Volume per atom and net spin moment per atom of crystals of four elements

We calculated the volume per atom and net spin moment per atom of 7 crystals of four elements with PBE, running the calculations in VASP 6.6.1. The table gathers the results. The mean atomic mass in the table is not a result of the calculations. It follows directly from the chemical formula.

```
crystal                mean atomic mass (u)  volume per atom (Å³)  net moment per atom (μB)
VIn2AgP7 (P2_1/m)                      55.0                  20.9                     0.000
Sc5Ni4Si4Ge2 (Immm)                    47.8                  15.7                     0.000
CrRuMoB2 (Pnnm)                        54.1                  10.4                     0.000
BaMn6Ni3P5 (P6_3/mmc)                  53.2                  13.5                     0.371
BaCaMn2O6 (P-6m2)                      38.3                  13.2                     0.600
RbMnCuS2 (I-4m2)                       53.6                  22.1                     1.000
MnFeCoPd (P4mm)                        69.0                  13.1                     2.080
```

Even with nearly equal mean atomic mass, at 54.1 u for CrRuMoB2 and 53.6 u for RbMnCuS2, the two crystals differ clearly in net spin moment per atom, which is 0.000 μB and 1.000 μB. The mean atomic mass and the net spin moment per atom do not follow each other in any clear way across these crystals. A mean net spin moment per atom of 1.013 μB for the 4 crystals that contain manganese stands against 0.000 μB for all the others.